# Crystals that contain aluminium, calculated formation energy and volume per atom

The table lists formation energy and volume per atom for 10 crystals that contain aluminium, calculated with PW91 in SIESTA.

```
crystal,structure,formation energy (eV/atom),volume per atom (Å³)
Sc3AlO6,R3,-3.5094,11.0
ZrTaAlC3,C2/c,-0.4112,11.5
AlInO3,Cm,-2.1714,11.6
AlNi,CsCl type,-0.6752,12.1
AlCu9Pt2,P4/mmm,-0.1642,12.7
Al3Ni2,P-3m1,-0.6143,13.9
V3AlO6,R3,-2.1410,19.6
AlGaAg2Te4,I-4,-0.2954,32.0
AlGaInSb3,Imm2,-0.1683,32.5
AlGaTlSb3,Imm2,-0.0655,33.3
```

A larger volume per atom generally goes with a higher formation energy in this set. The trend does not hold for V3AlO6 and ZrTaAlC3. With 19.6 Å³ against 11.5 Å³, the volume per atom of V3AlO6 is larger, while its formation energy, -2.1410 eV/atom against -0.4112 eV/atom, is lower. ZrTaAlC3 and AlInO3 match closely in volume per atom, at 11.5 Å³ and 11.6 Å³, while their formation energy values, -0.4112 eV/atom and -2.1714 eV/atom, are clearly apart. The volume per atom ranges from 11.0 Å³ for Sc3AlO6 to 33.3 Å³ for AlGaTlSb3.